Minimum direct gap and shear modulus of crystals that contain tin

The table holds calculated minimum direct gap and shear modulus. It covers 15 crystals that contain tin. The calculations used PBEsol in the unnamed code.

| crystal | structure | minimum direct gap (eV) | shear modulus (GPa) |
|---|---|---|---|
| Mg3CdSiSnO8 | R3m | 1.869 | 62.8 |
| Sr4GeSnO8 | C2/m | 2.836 | 71.3 |
| Sn3N4 | P31c | 0.313 | 44.1 |
| Si3Ge2SnN8 | C2/m | 1.235 | 187.1 |
| Si2GeSnO8 | Imm2 | 2.600 | 127.6 |
| GeSnSeS | R3m | 0.167 | 30.2 |
| ZnAg2SnS4 | Pmn2_1 | 0.252 | 18.9 |
| Mg3ZnSn2O8 | R-3m | 1.257 | 61.4 |
| BeAg2SnS4 | I-4 | 0.846 | 21.5 |
| Ba3Ti2SnO9 | Cmm2 | 2.526 | 93.8 |
| Cd2Sn2AsP3 | C2 | 0.150 | 28.5 |
| Mg2SiSnO6 | R3 | 3.638 | 95.5 |
| GaAuSnS4 | I-4 | 0.778 | 15.6 |
| ThPtSn | half-Heusler | 0.785 | 45.7 |
| SiSn3O8 | C2/m | 1.311 | 105.6 |

There is a positive tendency. Where the shear modulus is higher, the minimum direct gap is mostly larger too. Compare Si3Ge2SnN8 and Sr4GeSnO8. The shear modulus of Si3Ge2SnN8 is higher: 187.1 GPa against 71.3 GPa. But its minimum direct gap is smaller: 1.235 eV against 2.836 eV.